**Calculated minimum optical phonon frequency, volume per atom and formation energy for crystals of four elements**

Below are 8 crystals of four elements. Their minimum optical phonon frequency, volume per atom and formation energy come from MACE-MPA-0 calculations carried out in MACE.

```
crystal       structure  min. optical phonon at Γ (cm⁻¹)  volume per atom (Å³)  formation energy (eV/atom)
Sc2AlGa3N6           Pm                            63.76                  10.2                     -0.8215
FeNi9PdPt          P4mm                            89.29                  11.9                     -0.0358
RbLiTa2O6           R32                          -202.73                  12.8                     -2.7148
Ti3Al4Co3Cu2       C222                           -45.52                  13.7                     -0.1798
Sr2NbSnO6          P4/m                            24.49                  13.8                     -2.6325
Zr2TlSbO6          Amm2                           -56.68                  15.1                     -2.5151
RbScZnN2          P-4m2                            46.75                  19.5                     -0.6104
In4BiSbP2           R3m                            25.25                  32.0                     -0.0775
```

Of all entries, FeNi9PdPt has the highest formation energy (-0.0358 eV/atom) and RbLiTa2O6 has the lowest (-2.7148 eV/atom). A higher formation energy tends to go with a higher minimum optical phonon frequency in this table. Ti3Al4Co3Cu2 and Sc2AlGa3N6 go against this tendency: Ti3Al4Co3Cu2 has the higher formation energy (-0.1798 eV/atom against -0.8215 eV/atom), yet its minimum optical phonon frequency, -45.52 cm⁻¹, is lower than that of Sc2AlGa3N6, 63.76 cm⁻¹. Read the negative entries in the frequency table as imaginary frequencies. They mean the structure is not stable in the form shown.